### Computed volume per atom and estimated Vickers hardness for crystals that contain aluminium

Each row is one of 12 crystals that contain aluminium, with its volume per atom and estimated Vickers hardness as calculated with PET-OMAD-S in UPET.

```
crystal             volume per atom (Å³)  estimated Vickers hardness (GPa)
Al3GaIn8P12 (P1)                    23.6                              4.99
Al3SbAs2 (Cm)                       24.9                              4.96
InAlN2 (Pmc2_1)                     12.8                             11.52
Al3P2N (P3m1)                       16.8                              6.63
Al2Ga4As3P2N (C2)                   19.4                              6.69
Al2InSb3 (Imm2)                     30.8                              3.67
Al6SbAs3P2 (Cm)                     22.9                              5.45
AlGa2In2Sb5 (C222)                  31.0                              3.50
Al2GaAs2P (I-4m2)                   22.0                              5.75
Al4As3N (P-43m)                     19.0                              6.63
Al4InP5 (R3m)                       21.4                              5.86
Al5InP6 (P31m)                      21.2                              5.81
```

Most of the time, the crystal with the higher estimated Vickers hardness is the one with the smaller volume per atom. Take Al2Ga4As3P2N and Al3P2N, though. The estimated Vickers hardness of Al2Ga4As3P2N is higher, 6.69 GPa to 6.63 GPa, but its volume per atom, at 19.4 Å³, is larger than the 16.8 Å³ of Al3P2N.